For 8 crystals of space group I4/mmm, the elastic constant C44, elastic constant C33 and maximum zone-centre phonon frequency without LO shift were calculated with PET-MAD-S 1.6, using UPET, and the results are collected in the following table. Unlike the other columns, the mean atomic mass is not calculated but taken from the formula.

```
crystal     mean atomic mass (u)  C44 (GPa)  C33 (GPa)  max. phonon at Γ, no LO shift (cm⁻¹)
ZnPb2TeSe2                   128       5.77      93.25                                147.01
TaAs2                        110      80.94     254.33                                216.13
Li3AuBr4                      67      10.16      36.01                                216.83
Nb8Au                        104      37.53     182.73                                220.31
V4Au5                        132      70.60     185.15                                290.85
Al3W2                         90     101.28     313.85                                347.84
Al3Mo                         44      94.43     271.23                                395.72
Hf2NbMo2C5                    70      91.92     578.54                                648.44
```

In general, a higher elastic constant C44 goes together with a higher elastic constant C33. An exception is Li3AuBr4. Its elastic constant C44 of 10.16 GPa exceeds the 5.77 GPa of ZnPb2TeSe2, but its elastic constant C33, 36.01 GPa, is lower than that of ZnPb2TeSe2, 93.25 GPa. The highest elastic constant C33 is found for Hf2NbMo2C5 and the lowest for Li3AuBr4.